Point defects in crystals that contain oxygen: gap between filled and empty levels and maximum atomic spin moment

The table lists gap between filled and empty levels and maximum atomic spin moment for 9 point defects in crystals that contain oxygen. All values were calculated with PBEsol+U in SIESTA 5.4.2. The structures were relaxed beforehand with r2SCAN.

```
crystal,crystal structure,defect,gap between filled and empty levels (eV),max. spin moment of an atom (μB)
MgZn2O3,Imm2,25% Mn,0.7,4.54
HfVO4,Pmn2_1,"Hf-on-V antisite, cell of 24 atoms",1.7,1.05
YV2InO8,I-4,"V vacancy (site 1 of 2), cell of 23 atoms",0.0,0.99
ZnO,wurtzite,"Cr-doped, cell of 48 atoms",0.0,3.52
Mg2V2O7,P-1,7.14% As,1.2,0.95
HfTi4Pb5O15,Cm,"Ti-on-Pb antisite (site 2 of 5), cell of 25 atoms",0.0,1.31
PbTiO3,P4mm,"Ru-doped, cell of 40 atoms",0.2,1.25
WO3,ReO3 type,"W vacancy, cell of 31 atoms",0.0,0.85
Li6BrClO2,P4/mmm,"Ni-doped, cell of 30 atoms",2.0,0.90
```

MgZn2O3 with 25% Mn has the largest maximum atomic spin moment in the table: 4.54 μB. The W vacancy in WO3 has the smallest: 0.85 μB. There is no clear pattern between the maximum atomic spin moment and the gap between filled and empty levels in this data.